For 11 crystals of two elements, the table gives the density and volume per atom that the chgnet package yields at the CHGNet 0.3.0 level.

| crystal | structure | density (g/cm³) | volume per atom (Å³) |
|---|---|---|---|
| YBi | rock salt | 7.7 | 31.98 |
| MgTe2 | Pa-3 | 5.1 | 30.17 |
| CdSe | wurtzite | 5.3 | 29.94 |
| ZnAu | CsCl type | 13.4 | 16.30 |
| TiPt | CsCl type | 12.6 | 16.07 |
| TaSi2 | P6_222 | 8.9 | 14.67 |
| AlCo | WC type | 5.8 | 12.37 |
| GaCo | CsCl type | 8.9 | 11.97 |
| MnNi3 | Cu3Au type | 8.6 | 11.18 |
| FeNi | P4/nmm | 8.6 | 11.05 |
| GaN | rock salt | 7.1 | 9.78 |

Of all entries, YBi has the largest volume per atom, at 31.98 Å³, and GaN has the smallest, at 9.78 Å³. Across the table, the volume per atom gives no clear guide to the density. Density follows from two quantities: the mean atomic mass in u and the volume per atom in Å³. Their ratio, times 1.6605, is the density in g/cm³.